## Maximum zone-centre phonon frequency without LO shift, volume per atom and elastic constant C12 of crystals that contain silver

The maximum zone-centre phonon frequency without LO shift, volume per atom and elastic constant C12 in this table come from PBE calculations in VASP 6.6.1 and cover 11 crystals that contain silver.

```
crystal      structure  max. phonon at Γ, no LO shift (cm⁻¹)  volume per atom (Å³)  C12 (GPa)
Ta2Ag        CdI2 type                                   143                  18.3      116.2
AlCoAg            P3m1                                   303                  14.5      102.0
ZnAg3       Cu3Au type                                   160                  17.1       80.8
Ag3Sn       Cu3Au type                                   135                  19.4       69.2
AgHgO     half-Heusler                                   122                  17.3       62.7
BaGaAgF6          P312                                   489                  17.8       54.5
CuAgCl2         P4/mmm                                   205                  19.8       42.2
KTaAg2S4         I-42m                                   419                  26.2       40.4
AgSe3            Im-3m                                   155                  21.6       34.7
LiAgCl2           P3m1                                   321                  24.3       19.0
NbAg3S4          P-43m                                   379                  28.2        9.0
```

Elastic constant C12 ranges from 9.0 GPa for NbAg3S4 up to 116.2 GPa for Ta2Ag. Sorting by volume per atom puts the crystals roughly, but not exactly, in order of falling elastic constant C12. One case against the trend: for Ta2Ag the volume per atom is 18.3 Å³ and the elastic constant C12 is 116.2 GPa, for ZnAg3 the volume per atom is 17.1 Å³ and the elastic constant C12 is 80.8 GPa. The larger volume per atom here comes with the higher elastic constant C12.